**Calculated density and mean nearest-neighbour distance for crystals of space group Pm that contain sulfur**

What follows is a table of 10 crystals of space group Pm that contain sulfur. The density and mean nearest-neighbour distance in it were calculated at the SevenNet-0 level with SevenNet. The mean atomic mass isn't a calculated result. It follows directly from the chemical formula.

| crystal | mean atomic mass (u) | density (g/cm³) | mean nearest-neighbour distance (Å) |
|---|---|---|---|
| Hg4Te2SeS | 146 | 7.359 | 2.69 |
| Cd4Te2SeS | 102 | 5.277 | 2.68 |
| Cd4Se3S | 90 | 5.144 | 2.63 |
| Cd4TeSeS2 | 90 | 5.092 | 2.63 |
| MgHg3SeS3 | 100 | 6.160 | 2.56 |
| ZnCd3Se2S2 | 78 | 4.910 | 2.50 |
| Zn4Te2SeS | 78 | 5.080 | 2.48 |
| Zn4Se3S | 66 | 4.832 | 2.43 |
| CdZnS2 | 60 | 4.344 | 2.42 |
| Nb2InCoS2 | 71 | 7.054 | 2.37 |

Density and mean atomic mass broadly move in the same direction in this set: a higher density tends to come with a higher mean atomic mass. Nb2InCoS2 and Cd4TeSeS2 go against the trend. The density is higher for Nb2InCoS2 (7.054 g/cm³ versus 5.092 g/cm³), but the mean atomic mass of Nb2InCoS2 (71 u) is lower than that of Cd4TeSeS2 (90 u). Why is Cd4TeSeS2 less dense than Nb2InCoS2 when its atoms are heavier? Each atom takes up more space, 29.4 Å³ against 16.6 Å³, and that more than makes up for the extra mass. A clean example is Zn4Te2SeS 5.080 g/cm³, Cd4Te2SeS 5.277 g/cm³, Hg4Te2SeS 7.359 g/cm³: one element runs down its group and the density increases steadily. If you sort by density, Hg4Te2SeS comes out on top with 7.359 g/cm³ and CdZnS2 at the bottom with 4.344 g/cm³.